# Crystals of space group I4/mmm that contain oxygen: minimum direct gap, mean nearest-neighbour distance and density

For 8 crystals of space group I4/mmm that contain oxygen, minimum direct gap, mean nearest-neighbour distance and density were computed at the r2SCAN level with the unnamed code, as listed below. Mean atomic mass needs no calculation. The formula fixes it.

```
crystal    minimum direct gap (eV)  mean nearest-neighbour distance (Å)  density (g/cm³)  mean atomic mass (u)
In2Sn3O6                     0.405                               2.1431             6.61                  62.0
Sr4Ti3O10                    2.607                               2.1072             5.06                  38.5
Ca4As2O                      1.819                               2.5677             3.42                  46.6
Ba2ZrO4                      3.767                               2.2565             6.02                  61.4
Nb2O5                        1.448                               1.9078             3.35                  38.0
HfTi3O8                      1.667                               2.0965             6.49                  37.5
Sr3Al2O6                     2.780                               2.0354             4.83                  37.5
Ba3Y2O6                      2.995                               2.2926             5.54                  62.3
```

Where the mean atomic mass is higher, the mean nearest-neighbour distance is usually larger too. The trend breaks for In2Sn3O6 and Ca4As2O. Although the mean atomic mass of In2Sn3O6 is higher, at 62.0 u against 46.6 u, its mean nearest-neighbour distance of 2.1431 Å is smaller than the 2.5677 Å of Ca4As2O. The mean nearest-neighbour distance is largest for Ca4As2O at 2.5677 Å and smallest for Nb2O5 at 1.9078 Å.